Table of density and volume per atom for 11 crystals of space group Cm. The calculations were done in VASP with PBE.

| crystal | density (g/cm³) | volume per atom (Å³) |
|---|---|---|
| Al5BP6 | 2.39 | 19.22 |
| Al2GaAsP2 | 3.32 | 21.73 |
| Cs2Ni2I3Cl3 | 4.13 | 35.02 |
| Ga2In2SbP3 | 4.73 | 25.62 |
| Cd4SeS3 | 4.80 | 27.00 |
| AlIn3P2N2 | 5.01 | 19.13 |
| Si4Ge2Sn3C5 | 5.11 | 15.63 |
| Ga2BSbAs2 | 5.34 | 21.87 |
| Zr2TiTaSi8 | 5.59 | 15.74 |
| GaInB2Sb4 | 5.74 | 25.09 |
| Bi2Sb2Te3Se3 | 6.39 | 33.29 |

The volume per atom runs from 15.63 Å³ for Si4Ge2Sn3C5 up to 35.02 Å³ for Cs2Ni2I3Cl3. Sorting by volume per atom leaves the density column without any clear trend.

The density follows from two numbers: mean atomic mass in u divided by volume per atom in Å³, times 1.6605 for g/cm³. Al5BP6 and AlIn3P2N2 sit side by side in volume per atom, at 19.22 Å³ and 19.13 Å³, but come apart in density, at 2.39 g/cm³ and 5.01 g/cm³. Volumes from PBE usually come out slightly larger than measured, which makes the densities slightly too low. These results don't settle whether each crystal can be made. Some of them exist only on paper.